For 7 crystals of space group I4/m that contain oxygen, we calculated the band gaps with HSE03, using the unnamed code, and collect the results in the following table. Before these calculations, the structures were relaxed with a different method, PBE. The column with the mean atomic mass contains no calculated values. These follow from the formula of each crystal.

| crystal | mean atomic mass (u) | band gap (eV) |
|---|---|---|
| Sr2HfSnO6 | 56.8 | 5.294 |
| Sr2ZrSnO6 | 48.1 | 5.279 |
| Sr2TiSnO6 | 43.8 | 4.167 |
| Ca2TaSbO6 | 47.9 | 2.440 |
| Sc2AlRuO6 | 31.4 | 0.000 |
| AlRuBi2O6 | 64.2 | 0.000 |
| La2AlRuO6 | 50.2 | 0.000 |

The band gap increases at each step of the series Sr2TiSnO6 4.167 eV, Sr2ZrSnO6 5.279 eV, Sr2HfSnO6 5.294 eV, in which one element moves down its group while the rest stays the same. Knowing the band gap of a crystal in this set tells one little about its mean atomic mass.